A table of crystals of space group F-43m with their minimum optical phonon frequency, density and volume per atom

Below are 9 crystals of space group F-43m. Their minimum optical phonon frequency, density and volume per atom come from MACE-MPA-0 calculations carried out in MACE. The formula alone fixes the mean atomic mass, so this column is not a calculated result.

```
crystal     min. optical phonon at Γ (cm⁻¹)  density (g/cm³)  mean atomic mass (u)  volume per atom (Å³)
K2MgSiO4                            -161.82            2.348                 24.32                  17.2
SrCaScGeO6                          -141.53            4.508                 34.13                  12.6
TiNi4GeO8                            143.97            5.447                 34.52                  10.5
KCaNbPbO6                           -202.97            5.502                 47.53                  14.3
TiNi4SnO8                            120.99            5.689                 37.81                  11.0
CaNbFePbO6                          -193.04            6.332                 49.20                  12.9
TiNi4PbO8                            108.26            6.465                 44.13                  11.3
EuHfTiPbO6                          -153.38            8.516                 68.15                  13.3
ZrHfMo4                              104.14            9.992                108.92                  18.1
```

The highest minimum optical phonon frequency belongs to TiNi4GeO8, at 143.97 cm⁻¹. The lowest belongs to KCaNbPbO6, at -202.97 cm⁻¹. The volume per atom and the minimum optical phonon frequency tend to move in opposite directions: a larger volume per atom usually means a lower minimum optical phonon frequency. For ZrHfMo4 and CaNbFePbO6, the volume per atom is 18.1 Å³ and 12.9 Å³, and the minimum optical phonon frequency is 104.14 cm⁻¹ and -193.04 cm⁻¹. Here the crystal with the larger volume per atom has the higher minimum optical phonon frequency, against the tendency. A mean minimum optical phonon frequency of 124.41 cm⁻¹ holds for the 3 crystals that contain nickel, against -124.77 cm⁻¹ for the rest. Read the negative entries in the frequency table as imaginary frequencies. They mean the structure is not stable in the form shown.